Density, band gap, mean nearest-neighbour distance and formation energy across a set of crystals of space group Pmm2 that contain oxygen

We have now calculated the density, band gap, mean nearest-neighbour distance and formation energy for 18 crystals of space group Pmm2 that contain oxygen, using vdW-DF-cx in SIESTA, and the results are collected in the table.

| crystal | density (g/cm³) | band gap (eV) | mean nearest-neighbour distance (Å) | formation energy (eV/atom) |
|---|---|---|---|---|
| TaPb2BiO6 | 8.864 | 1.25 | 2.10 | -1.83 |
| ZrSn2Pb3O9 | 8.472 | 1.37 | 2.15 | -1.97 |
| TaPb2SbO6 | 8.372 | 0.63 | 2.08 | -1.81 |
| ZrTiPb2O6 | 7.923 | 2.43 | 2.06 | -2.64 |
| ZnCd3O4 | 6.652 | 0.00 | 2.14 | -1.19 |
| ZnCu3O4 | 6.188 | 0.00 | 1.98 | -0.75 |
| HfMnBr2O2 | 5.836 | 1.72 | 2.25 | -2.23 |
| TiHgCl2O2 | 5.254 | 1.99 | 2.18 | -1.83 |
| MnSnBr2O2 | 5.014 | 0.00 | 2.29 | -1.30 |
| ZrMnBr2O2 | 4.582 | 1.43 | 2.27 | -2.21 |
| TiMnBr2O2 | 4.425 | 0.22 | 2.17 | -2.05 |
| TiCdCl2O2 | 3.991 | 2.07 | 2.16 | -2.06 |
| Mg3ZnO4 | 3.663 | 1.91 | 2.03 | -2.51 |
| TiZnCl2O2 | 3.557 | 1.96 | 2.10 | -2.16 |
| Ca3ZnO4 | 3.428 | 1.97 | 2.17 | -2.70 |
| Hf2SiSnO8 | 3.312 | 3.36 | 1.81 | -2.59 |
| CaTiCl2O2 | 2.853 | 1.37 | 2.19 | -2.74 |
| ZrTiSi2O8 | 2.842 | 3.62 | 1.74 | -3.08 |

Where the formation energy is higher, the density is usually higher too. Compare TiMnBr2O2 with ZrTiPb2O6. The formation energy is higher for TiMnBr2O2 (-2.05 eV/atom against -2.64 eV/atom), but the density of TiMnBr2O2 is lower (4.425 g/cm³ against 7.923 g/cm³). The density ranges from 2.842 g/cm³ for ZrTiSi2O8 up to 8.864 g/cm³ for TaPb2BiO6. Splitting the table, we find a mean density of 8.408 g/cm³ for the 4 crystals that contain lead and 4.400 g/cm³ for the others.